# Table of defect formation energy, outward shift of the neighbours and maximum shift of a host atom for point defects in crystals that contain carbon

Here we collect 9 point defects in crystals that contain carbon. For each, the defect formation energy, outward shift of the neighbours and maximum shift of a host atom were calculated with PET-OMAD-S, using UPET.

```
crystal   crystal structure                                            defect  defect formation energy (eV)  mean outward shift of neighbours (Å)  max. shift of a host atom (Å)
Ti3CN2                P-3m1                       C vacancy, cell of 23 atoms                         1.203                                   0.1                            0.1
HfNbAlC               P-3m1                      Hf vacancy, cell of 31 atoms                         5.171                                   0.1                            0.1
HfTi2CN2               P3m1                      Hf vacancy, cell of 23 atoms                         5.454                                   0.1                            0.1
Ta3Nb2C5               C2/m                      Nb vacancy, cell of 29 atoms                         4.194                                   0.0                            0.1
GePb4C3               P-4m2         C vacancy (site 1 of 2), cell of 31 atoms                        −2.727                                  −0.2                            0.5
NbSi2C3                P3m1  C-on-Si antisite (site 1 of 2), cell of 24 atoms                         3.821                                  −0.2                            0.3
SiC                    P3m1        Si vacancy (site 5 of 5), cell of 39 atoms                         7.035                                   0.2                            0.2
ZrHf3C4                Pmmm        Hf vacancy (site 1 of 2), cell of 31 atoms                         9.264                                   0.1                            0.1
Hf3C2N               I4/mmm                 C-on-N antisite, cell of 30 atoms                         1.955                                   0.0                            0.0
```

Crystals with a larger outward shift of the neighbours mostly have a higher defect formation energy as well, although this is a tendency rather than a strict rule. An exception appears with the C vacancy in Ti3CN2 and the Nb vacancy in Ta3Nb2C5. The defect formation energy of the C vacancy in Ti3CN2 is lower (1.203 eV, against 4.194 eV for the Nb vacancy in Ta3Nb2C5), even though the C vacancy in Ti3CN2 has the larger outward shift of the neighbours (0.1 Å, against 0.0 Å). The highest defect formation energy in the table belongs to the Hf vacancy in ZrHf3C4 (9.264 eV). The lowest defect formation energy belongs to the C vacancy in GePb4C3 (−2.727 eV).